**Computed mean nearest-neighbour distance and formation energy: crystals that contain sulfur**

The table lists the mean nearest-neighbour distance and formation energy of 14 crystals that contain sulfur, as calculated with rev-vdW-DF2 in CP2K.

\begin{tabular}{lrrr}
\hline
crystal & structure & mean nearest-neighbour distance (Å) & formation energy (eV/atom) \\
\hline
ZrHf3S8 & P2/m & 2.53 & -1.8084 \\
Cd2HgS3 & Cmc2\_1 & 2.57 & -0.5676 \\
Hf5Se7S3 & Cm & 2.60 & -1.5359 \\
PtWS4 & C2/m & 2.42 & -0.4853 \\
Cd3Se2S & Immm & 2.79 & -0.5576 \\
HfTiS4 & P2/m & 2.45 & -1.6505 \\
ZrW3Se2S6 & Imm2 & 2.46 & -0.9746 \\
Pd2TeS3 & Pc & 2.31 & -0.3250 \\
MoSnTe3S & P3m1 & 2.85 & -0.1344 \\
NbMo3SeS7 & Pm & 2.44 & -1.0394 \\
Zr2Se3S & Cm & 2.64 & -1.4792 \\
ZnS & NiAs type & 2.56 & -0.6308 \\
Zr4HfSn3S16 & C2/m & 2.56 & -1.2390 \\
ScNb2InSe4S4 & Cm & 2.52 & -1.0139 \\
\hline
\end{tabular}

In this table, formation energy and mean nearest-neighbour distance do not appear to be related in any clear way.